**The electron affinity, band gap and ionisation energy of films that contain cadmium**

Below you will find 6 films that contain cadmium. Their electron affinity, band gap and ionisation energy were calculated with PBE+D4, and VASP 6.6.1 was the program used. These calculations start from structures that had already been relaxed with PBEsol.

```
crystal           crystal structure    film  electron affinity (eV)  band gap (eV)  ionisation energy (eV)
MgCdTe2(11-20)                  R3m   6.9 Å                     3.5           1.94                   5.429
Cd2SeS(11-20)                   R3m   4.2 Å                     3.8           2.03                   5.790
CsLaCdN2(100)                Cmc2_1   7.4 Å                     2.2           0.30                   2.481
CdSe(110)               zinc blende  12.9 Å                     4.5           1.20                   5.655
MgCdSeS(11-20)                  R3m   8.3 Å                     3.9           2.25                   6.154
K2ZnCdBi2(11-20)              P-6m2   9.6 Å                     3.2           0.63                   3.808
```

Next, compare electron affinity and ionisation energy. In this table, a larger electron affinity usually goes along with a higher ionisation energy. Looking closely, CdSe(110) and Cd2SeS(11-20) do not fit the pattern. The electron affinity is 4.5 eV for CdSe(110) and 3.8 eV for Cd2SeS(11-20), while the ionisation energy is 5.655 eV for CdSe(110) and 5.790 eV for Cd2SeS(11-20), so the ionisation energy of CdSe(110) is lower. The largest electron affinity belongs to CdSe(110), at 4.5 eV. At the other end sits CsLaCdN2(100), whose electron affinity of 2.2 eV is the smallest in the table.